# Worked example: band gaps on the k-point mesh of crystals that contain hafnium

The table below lists the calculated band gaps on the k-point mesh of 7 crystals that contain hafnium, obtained with r2SCAN in VASP 6.6.1. All geometries come from an earlier relaxation with PBE+U. Zero stands for any gap under 0.1 eV. Unlike the other columns, the mean atomic mass comes from the chemical formula, not from the calculations.

| crystal | structure | mean atomic mass (u) | gap on the k-point mesh (eV) |
|---|---|---|---|
| Ba4HfV3O12 | Cmmm | 53.6 | 0.00 |
| SrHfNi2O6 | R-3c | 47.9 | 0.00 |
| Hf2MnTl2F14 | C2/m | 57.2 | 0.15 |
| HfMnCu2F8 | I-4 | 42.7 | 0.75 |
| HfTlFeF7 | Cmcm | 57.2 | 1.29 |
| Cs2HfCo3F12 | R-3m | 47.2 | 1.74 |
| Hf2MnTlF11 | C2/m | 55.0 | 4.56 |

If only the 3 crystals that contain thallium are taken, the mean band gap on the k-point mesh is 2.00 eV. Without them it is 0.62 eV. For this set, knowing mean atomic mass tells us little about band gap on the k-point mesh.